**Young's modulus and minimum optical phonon frequency of selected crystals of three elements**

We report the Young's modulus and minimum optical phonon frequency of 9 crystals of three elements. All values were obtained from SevenNet-l3i5 calculations performed with SevenNet 0.13.0.

```json
[
  {"crystal": "TiNb3Se8 (C2/m)", "Young's modulus (GPa)": 96.9, "min. optical phonon at Γ (cm⁻¹)": -31.6},
  {"crystal": "Fe5Co3Ni2 (Cmmm)", "Young's modulus (GPa)": 203.2, "min. optical phonon at Γ (cm⁻¹)": 105.8},
  {"crystal": "SrMg2N2 (P4mm)", "Young's modulus (GPa)": 54.7, "min. optical phonon at Γ (cm⁻¹)": 45.3},
  {"crystal": "ZrTiSi2 (Pmn2_1)", "Young's modulus (GPa)": 194.5, "min. optical phonon at Γ (cm⁻¹)": 141.6},
  {"crystal": "VCr2N3 (R32)", "Young's modulus (GPa)": 469.9, "min. optical phonon at Γ (cm⁻¹)": 200.7},
  {"crystal": "Zr2GeO6 (C222)", "Young's modulus (GPa)": 40.5, "min. optical phonon at Γ (cm⁻¹)": 37.7},
  {"crystal": "In2AsP (P-4m2)", "Young's modulus (GPa)": 68.0, "min. optical phonon at Γ (cm⁻¹)": 61.9},
  {"crystal": "Zn3Sn2O5 (Imm2)", "Young's modulus (GPa)": 26.2, "min. optical phonon at Γ (cm⁻¹)": 44.5},
  {"crystal": "In2SbP (P-4m2)", "Young's modulus (GPa)": 52.7, "min. optical phonon at Γ (cm⁻¹)": 56.0}
]
```

Crystals with a higher minimum optical phonon frequency tend to have a higher Young's modulus. This tendency is not without exceptions. Although In2SbP has the higher minimum optical phonon frequency (56.0 cm⁻¹ against -31.6 cm⁻¹ for TiNb3Se8), its Young's modulus of 52.7 GPa is lower than that of TiNb3Se8, 96.9 GPa.

Imaginary phonon frequencies are listed in the table as negative values. A structure that exhibits them cannot be regarded as stable in its present form.